### Point defects in crystals that contain selenium compared by density of states near the Fermi level and change in volume per atom

This table covers 15 point defects in crystals that contain selenium. It shows density of states near the Fermi level and change in volume per atom. Each value is a PBE+D3(BJ) result from the unnamed code.

| crystal | crystal structure | defect | DOS within 0.4 eV of the Fermi level (states/eV per atom) | change in volume (%) |
|---|---|---|---|---|
| TaWSe3S | P3m1 | Cl-doped, cell of 24 atoms | 0.273 | 0.4 |
| TaW3Se4S4 | P3m1 | Al-doped, cell of 36 atoms | 0.335 | 0.9 |
| Pt2Se3S | P3m1 | Te-doped, cell of 24 atoms | 0.251 | 1.6 |
| V2W2SeS7 | Pm | Fe-doped, cell of 24 atoms | 0.414 | -0.8 |
| ZrHfTe2Se2 | P3m1 | 12.5% Bi | 0.329 | -0.8 |
| NbMoSe4 | Pmma | As-doped, cell of 24 atoms | 0.538 | -0.6 |
| TiSe2 | CdI2 type | S-doped, cell of 27 atoms | 0.315 | -0.6 |
| TaPt3Se6S2 | Pm | P-doped, cell of 36 atoms | 0.250 | -1.5 |
| Ga2GeSe | R3m | Sn-doped, cell of 64 atoms | 0.165 | 1.0 |
| VWSe2S2 | P3m1 | Nb-doped, cell of 24 atoms | 0.419 | 0.8 |
| ZrHf2Te3Se3 | P3m1 | Ta-doped, cell of 36 atoms | 0.279 | -1.5 |
| HfTaSe3S | Cm | 16.7% Sb | 0.360 | 1.1 |
| Zr3TiSe7S | P3m1 | Sb-doped, cell of 36 atoms | 0.329 | -0.4 |
| Pt2TeSeS2 | Pm | 12.5% As | 0.232 | -0.7 |
| Ti4Te3Se3S2 | P3m1 | Br-doped, cell of 36 atoms | 0.605 | -0.5 |

Knowing the density of states near the Fermi level of a crystal here does not help predict its change in volume per atom.